Selenium vacancies in crystals that contain sulfur compared by outward shift of the neighbours and gap between filled and empty levels

We calculated the outward shift of the neighbours and gap between filled and empty levels of 9 selenium vacancies in crystals that contain sulfur with r2SCAN+D3(BJ) in VASP, and the table summarizes the results.

| crystal | crystal structure | defect | mean outward shift of neighbours (Å) | gap between filled and empty levels (eV) |
|---|---|---|---|---|
| In4Se3S | P3m1 | Se vacancy (site 3 of 3), cell of 31 atoms | -0.248 | 0.6 |
| Ga8Te4Se3S | P3m1 | Se vacancy (site 1 of 3), cell of 47 atoms | -0.092 | 0.5 |
| WSeS | P-6m2 | Se vacancy (site 2 of 2), cell of 35 atoms | -0.088 | 0.4 |
| WMoSe2S2 | P3m1 | Se vacancy (site 3 of 4), cell of 35 atoms | -0.034 | 0.1 |
| Mo2Se3S | P-6m2 | Se vacancy (site 2 of 3), cell of 35 atoms | -0.032 | 0.3 |
| Mo4Se7S | P3m1 | Se vacancy (site 6 of 7), cell of 35 atoms | -0.028 | 0.4 |
| PtSnSe2S2 | P2/m | Se vacancy, cell of 23 atoms | 0.071 | 0.3 |
| ZrTiSeS3 | P3m1 | Se vacancy, cell of 23 atoms | 0.245 | 0.0 |
| HfSeS | Cm | Se vacancy (site 3 of 3), cell of 26 atoms | 0.306 | 0.0 |

The outward shift of the neighbours and the gap between filled and empty levels tend to move in opposite directions here: a larger outward shift of the neighbours usually comes with a smaller gap between filled and empty levels. The Se vacancy in Mo4Se7S and the Se vacancy in WMoSe2S2 go against this trend. The Se vacancy in Mo4Se7S has the larger outward shift of the neighbours of the two (-0.028 Å against -0.034 Å), yet its gap between filled and empty levels (0.4 eV) is larger than that of the Se vacancy in WMoSe2S2 (0.1 eV).